Point defects in crystals that contain ruthenium: calculated change in volume per atom, density of states near the Fermi level and distance to the site's neighbours

Using VASP with PBEsol, we computed the change in volume per atom, density of states near the Fermi level and distance to the site's neighbours of 11 point defects in crystals that contain ruthenium, and the table reports the results.

| crystal | crystal structure | defect | change in volume (%) | DOS within 0.4 eV of the Fermi level (states/eV per atom) | mean distance to neighbours (Å) |
|---|---|---|---|---|---|
| RuTe2 | Pa-3 | 25% In | 9.172 | 0.4 | 2.947 |
| Nb3RuN4 | P3m1 | 16.7% Sn, −0.75% biaxial strain in the (0001) plane | 7.743 | 0.5 | 2.908 |
| Co2NiRuSi8 | P4/mmm | Al-doped, cell of 24 atoms | 3.976 | 0.3 | 2.551 |
| TiRu5W4 | P4/mmm | 25% Ta | 1.226 | 0.9 | 2.802 |
| Al10Cu4Ru | R-3m | 3.33% Cd | 0.912 | 0.3 | 2.594 |
| Al2PtRu | Heusler | 12.5% Ga | 0.397 | 0.3 | 2.604 |
| RuO2 | rutile | 6.25% N | 0.360 | 0.7 | 1.884 |
| Ru7B3 | P6_3mc | 16.7% C | -0.112 | 0.9 | 2.102 |
| BaRu2As2 | I4/mmm | 10% Zn | -1.092 | 0.5 | 2.508 |
| RuB2 | Pmmn | Ni-doped, cell of 24 atoms | -1.198 | 0.3 | 2.127 |
| TiTaAl2Ru2 | Pmm2 | 25% Co | -1.802 | 0.6 | 2.567 |

The values of the distance to the site's neighbours span a range between RuO2 with 6.25% N, at 1.884 Å, and RuTe2 with 25% In, at 2.947 Å. A larger distance to the site's neighbours is mostly accompanied by a larger change in volume per atom in this set, though not in every case.

An example that departs from the trend is TiTaAl2Ru2 with 25% Co. Its distance to the site's neighbours of 2.567 Å lies above the 1.884 Å of RuO2 with 6.25% N, yet its change in volume per atom is smaller: -1.802 % against 0.360 %. The distance to the site's neighbours hardly distinguishes Al-doped Co2NiRuSi8 from TiTaAl2Ru2 with 25% Co, with 2.551 Å and 2.567 Å. Their changes in volume per atom, however, are 3.976 % and -1.802 %.